Below are the mean nearest-neighbour distance, minimum direct gap and maximum zone-centre phonon frequency without LO shift of 9 crystals of space group R3m. These were computed, not measured. We used AM05 as run in SIESTA.

```
crystal  mean nearest-neighbour distance (Å)  minimum direct gap (eV)  max. phonon at Γ, no LO shift (cm⁻¹)
Si6GeSn                                 2.41                    0.230                                480.53
Cd2TeSe                                 2.70                    0.295                                180.27
GaInP2                                  2.42                    0.692                                351.10
Ga2AsP                                  2.40                    0.918                                351.93
MgHgS2                                  2.49                    0.927                                325.54
Ga2CS                                   2.07                    1.410                                626.17
NaBiSeS                                 2.90                    1.527                                223.19
CsS3Cl                                  2.54                    1.547                                503.19
MgZnO2                                  1.98                    1.789                                547.62
```

A larger mean nearest-neighbour distance generally went with a lower maximum zone-centre phonon frequency without LO shift. This was a tendency, not a strict rule. CsS3Cl went against this. Its mean nearest-neighbour distance was larger than that of GaInP2 (2.54 Å against 2.42 Å). Yet its maximum zone-centre phonon frequency without LO shift was higher: 503.19 cm⁻¹ against 351.10 cm⁻¹. Ga2CS had the highest maximum zone-centre phonon frequency without LO shift in the table, 626.17 cm⁻¹. Cd2TeSe had the lowest, 180.27 cm⁻¹.